Calculations with vdW-DF-cx, run in SIESTA, supply the band gaps of the 9 crystals that contain hydrogen in the table. We take the geometries from an earlier relaxation with r2SCAN. The calculations play no part in the mean atomic mass, which the formula already gives.

| crystal | structure | mean atomic mass (u) | band gap (eV) |
|---|---|---|---|
| CaGeH2O4 | I-42d | 22.34 | 4.4 |
| BaGeH2O4 | I-42d | 34.50 | 4.4 |
| SrGeH2O4 | I-42d | 28.28 | 4.3 |
| GePbH2O4 | I-42d | 43.23 | 3.9 |
| BaH2 | Pnma | 46.45 | 2.9 |
| InGe3H3O6 | R3m | 33.21 | 2.3 |
| YGe3H3O6 | R3m | 31.22 | 2.1 |
| LuGe3H3O6 | R3m | 37.84 | 2.1 |
| ScGe3H3O6 | R3m | 27.84 | 1.9 |

The band gap shows no steady trend as one element descends its group: CaGeH2O4 4.4 eV, SrGeH2O4 4.3 eV, BaGeH2O4 4.4 eV. The band gap varies from crystal to crystal without any evident link to the mean atomic mass. For SrGeH2O4 the mean atomic mass is 28.28 u and for ScGe3H3O6 it is 27.84 u, almost the same, but the band gap reaches 4.3 eV and 1.9 eV respectively.